## Table of change in volume per atom and distance to the site's neighbours for potassium-doped crystals

This table covers 10 potassium-doped crystals. For each crystal it gives the change in volume per atom and distance to the site's neighbours. The values come from calculations with PBEsol, run in the unnamed plane-wave code.

| crystal | crystal structure | defect | change in volume (%) | mean distance to neighbours (Å) |
|---|---|---|---|---|
| SrSc2O4 | Cmcm | K-doped, cell of 42 atoms | 0.375 | 2.60 |
| MoP | WC type | K-doped, cell of 36 atoms | 2.679 | 2.60 |
| SrCuO2 | Cmcm | K-doped, cell of 32 atoms | 0.522 | 2.71 |
| BaMoO3 | cubic perovskite | K-doped, cell of 40 atoms | -0.821 | 2.83 |
| Sr2HfRuO6 | I4/m | K-doped, cell of 30 atoms | 0.055 | 2.86 |
| Ba6NO3F2 | C2/m | K-doped, cell of 36 atoms | 0.110 | 2.88 |
| Na2PS3 | C2/m | K-doped, cell of 36 atoms | 2.667 | 3.03 |
| RbCOF3 | P2_1/c | K-doped, cell of 48 atoms | -1.283 | 3.13 |
| SrPt3P | P4/nmm | K-doped, cell of 30 atoms | -0.207 | 3.26 |
| CsMn2P2 | I4/mmm | K-doped, cell of 25 atoms | -1.535 | 3.77 |

Consider the 6 crystals that contain oxygen. Their distance to the site's neighbours has a mean of 2.83 Å. The other crystals have a mean distance to the site's neighbours of 3.17 Å. As a rule, a larger distance to the site's neighbours goes with a smaller change in volume per atom in this table. K-doped Na2PS3 and K-doped BaMoO3 go against this tendency. The distance to the site's neighbours of K-doped Na2PS3 is larger, at 3.03 Å against 2.83 Å. Yet its change in volume per atom is larger, at 2.667 % against -0.821 %.